Net spin moment per atom and band gap on the k-point mesh across crystals of space group C2/m

The following table covers 18 crystals of space group C2/m and gives their net spin moment per atom and band gap on the k-point mesh as calculated with PBE+U in VASP. Zero stands for any gap under 0.1 eV.

| crystal | net moment per atom (μB) | gap on the k-point mesh (eV) |
|---|---|---|
| RbKCoF5 | 0.000 | 2.30 |
| K4V2NiO6 | 0.000 | 1.27 |
| K2CoTe2O6 | 0.000 | 3.07 |
| CaVPbO5 | 0.000 | 0.40 |
| InFe3O6 | 0.000 | 1.95 |
| Ca2FeP2O8 | 0.000 | 4.34 |
| NbCoO4 | 0.000 | 1.58 |
| RbFeCuO2 | 0.000 | 0.94 |
| V2CrCoO8 | 0.083 | 0.64 |
| Mn3FeNi3O8 | 0.092 | 0.00 |
| Rb2Nb4Ni2O13 | 0.191 | 2.15 |
| LiTi2VF11 | 0.200 | 0.42 |
| Mg2V3FeO8 | 0.214 | 1.57 |
| Zr2MnAu2F14 | 0.263 | 0.59 |
| Ca2V2CrO8 | 0.308 | 0.54 |
| Rb2Mn2O3F2 | 0.889 | 0.00 |
| Ca2Eu2Ni3B5 | 1.131 | 0.00 |
| Gd3FeSi3 | 3.152 | 0.00 |

Averaged over the 13 crystals that contain oxygen, the net spin moment per atom is 0.137 μB. The other crystals average 0.949 μB. Crystals with a larger net spin moment per atom mostly have a smaller band gap on the k-point mesh. One exception is Mg2V3FeO8 compared with CaVPbO5. Its net spin moment per atom is larger (0.214 μB against 0.000 μB), while its band gap on the k-point mesh is larger (1.57 eV against 0.40 eV). The tendency also fails for Rb2Nb4Ni2O13 relative to RbFeCuO2. The net spin moment per atom of Rb2Nb4Ni2O13 is larger, at 0.191 μB against 0.000 μB, but its band gap on the k-point mesh is larger, at 2.15 eV against 0.94 eV.